### Electron affinity and band gap of films with (001) faces, calculated values

Using VASP with r2SCAN, the electron affinity and band gap were calculated for 10 films with (001) faces, and the results are collected below. All calculations start from geometries previously relaxed with PBEsol.

```
crystal      crystal structure              film  electron affinity (eV)  band gap (eV)
SnO2(001)               rutile             6.4 Å                    5.94            1.3
NiWO4(001)                P2/c             9.8 Å                    5.37            1.5
TaNO(001)               P2_1/c             5.1 Å                    4.86            2.3
Si(001)                diamond  10.9 Å, H-capped                    3.78            1.4
ZrTiO4(001)               P2/c            12.7 Å                    3.70            2.6
PbSe(001)            rock salt            15.3 Å                    3.61            0.9
ZrO2(001)               P2_1/c             5.2 Å                    2.98            4.4
Si3Ge2(001)               C2/m   5.3 Å, H-capped                    2.96            2.5
MgS(001)             rock salt            12.9 Å                    2.33            3.4
KCl(001)             rock salt             6.2 Å                    0.76            5.8
```

Band gap and electron affinity broadly run against each other in this set, with a larger band gap usually matched by a smaller electron affinity. The tendency does not hold for NiWO4(001) and PbSe(001). Although NiWO4(001) has a larger band gap (1.5 eV, against 0.9 eV for PbSe(001)), its electron affinity of 5.37 eV is larger than the 3.61 eV of PbSe(001). Of all entries, the electron affinity is largest for SnO2(001), at 5.94 eV, and smallest for KCl(001), at 0.76 eV. Separating the table into the 5 crystals that contain oxygen and the rest gives mean values of electron affinity of 4.57 eV and 2.69 eV, respectively.